The table lists the effective hole mass and elastic constant C11 of 8 crystals of space group P4/mmm. All values were calculated with PBEsol in VASP 6.6.1.

```
crystal	hole mass (mₑ)	C11 (GPa)
K2PtI4	1.982	24
Cs3I2Br	1.020	27
K4HF3	1.465	49
RbKH2	0.439	55
Li5GaTeN2	0.576	62
CsMg4P3	1.246	90
Lu2ScAlO6	0.828	344
InAlN2	0.410	422
```

Crystals with a higher elastic constant C11 mostly have a smaller effective hole mass. The tendency does not hold for CsMg4P3 and RbKH2. The elastic constant C11 of CsMg4P3 is higher (90 GPa, against 55 GPa for RbKH2). Its effective hole mass is larger (1.246 mₑ, against 0.439 mₑ). The effective hole mass is largest for K2PtI4 (1.982 mₑ) and smallest for InAlN2 (0.410 mₑ). The mean effective hole mass is 1.295 mₑ for the crystals that contain potassium. There are 3 of them. The mean for all other crystals is 0.816 mₑ.